The table below lists the density, formation energy and volume per atom of 11 crystals of space group P-4m2, calculated with PET-MAD-S 1.6 in UPET 0.3.1.

| crystal | density (g/cm³) | formation energy (eV/atom) | volume per atom (Å³) |
|---|---|---|---|
| La2CuPdSb4 | 7.7 | -0.90 | 25.297 |
| MgZnCd2Te4 | 5.2 | -0.71 | 33.029 |
| NaLiHgTe2 | 5.3 | -0.67 | 30.611 |
| Ga3InP4 | 4.3 | -0.47 | 21.520 |
| ZnPbTe2 | 5.9 | -0.37 | 37.070 |
| Ga4Sb3As | 5.5 | -0.27 | 27.320 |
| Ca2Si3Pb3 | 6.8 | 0.01 | 24.103 |
| NbW7 | 17.4 | 0.09 | 16.425 |
| KNaPbN2 | 4.7 | 0.42 | 20.935 |
| B2BiAs | 7.5 | 0.44 | 16.926 |
| SnC3 | 6.3 | 1.44 | 10.204 |

ZnPbTe2 has the largest volume per atom in the table, at 37.070 Å³, whereas the smallest volume per atom belongs to SnC3, at 10.204 Å³. The formation energy and the volume per atom broadly move in opposite directions. A crystal with a higher formation energy will usually have a smaller volume per atom, though not always. ZnPbTe2 and La2CuPdSb4 go against this tendency. The formation energy is higher for ZnPbTe2 (-0.37 eV/atom) than for La2CuPdSb4 (-0.90 eV/atom), whereas the volume per atom of ZnPbTe2, 37.070 Å³, is larger than that of La2CuPdSb4, 25.297 Å³. Another pair that breaks the pattern is Ga4Sb3As and Ga3InP4. Although Ga4Sb3As has the higher formation energy, at -0.27 eV/atom compared with -0.47 eV/atom, its volume per atom of 27.320 Å³ is larger than that of Ga3InP4, which is 21.520 Å³. Of the crystals in the table, 3 contain tellurium. Their mean volume per atom is 33.570 Å³, whereas that of the rest is 20.341 Å³.